Here are the calculated band gaps of 10 crystals that contain aluminium. Method: PBE0, run in PySCF. All crystal structures had been relaxed with PBEsol before these calculations. Unlike the other columns, the mean atomic mass follows directly from the formula.

| crystal | structure | band gap (eV) | mean atomic mass (u) |
|---|---|---|---|
| AlIn2Sb3 | P3m1 | 1.408 | 103.7 |
| AlIn2As3 | P3m1 | 1.542 | 80.2 |
| Al2SbAs | R3m | 1.735 | 62.7 |
| AlInCu2Te4 | I-4 | 1.925 | 97.4 |
| Al3InSb2As2 | P-4m2 | 2.260 | 73.6 |
| AlIn2P3 | P3m1 | 2.698 | 58.3 |
| Al2AsP | Cm | 2.829 | 40.0 |
| AlAs | wurtzite | 3.048 | 51.0 |
| AlAgS2 | P3m1 | 3.445 | 49.7 |
| AlBN2 | P3m1 | 6.293 | 16.5 |

A larger band gap tends to go with a lower mean atomic mass. Compare AlInCu2Te4 and AlIn2As3. AlInCu2Te4 has a larger band gap (1.925 eV, against 1.542 eV for AlIn2As3), but a higher mean atomic mass (97.4 u, against 80.2 u).

Crystals that contain indium (5 of them) average 1.967 eV in band gap, the rest 3.470 eV. The largest band gap is found for AlBN2 (6.293 eV), the smallest band gap for AlIn2Sb3 (1.408 eV).